### Mean nearest-neighbour distance, formation energy and band gap across a set of crystals of space group P4_2/mnm

Below are the mean nearest-neighbour distance, formation energy and band gap of 9 crystals of space group P4_2/mnm. All values come from calculations with PBEsol in VASP.

| crystal | mean nearest-neighbour distance (Å) | formation energy (eV/atom) | band gap (eV) |
|---|---|---|---|
| HfO2 | 2.08 | -3.63 | 3.886 |
| V2MoS6 | 2.26 | -0.75 | 0.000 |
| ZrO2 | 2.10 | -3.49 | 3.572 |
| LuPd4P2 | 2.45 | -0.83 | 0.000 |
| TiO2 | 1.94 | -3.14 | 1.831 |
| MgS | 2.43 | -1.39 | 3.288 |
| HfNi4P2 | 2.29 | -0.87 | 0.000 |
| Ga3Re | 2.49 | -0.08 | 0.000 |
| TcO2 | 1.92 | -1.57 | 0.000 |

Taken over the whole table, a higher formation energy is mostly found together with a larger mean nearest-neighbour distance. The tendency does not hold for HfO2 and TcO2. Of the two, HfO2 has the larger mean nearest-neighbour distance (2.08 Å against 1.92 Å), while its formation energy is lower: -3.63 eV/atom against -1.57 eV/atom. At 2.49 Å, the mean nearest-neighbour distance of Ga3Re is the largest in the set. That of TcO2, 1.92 Å, is the smallest.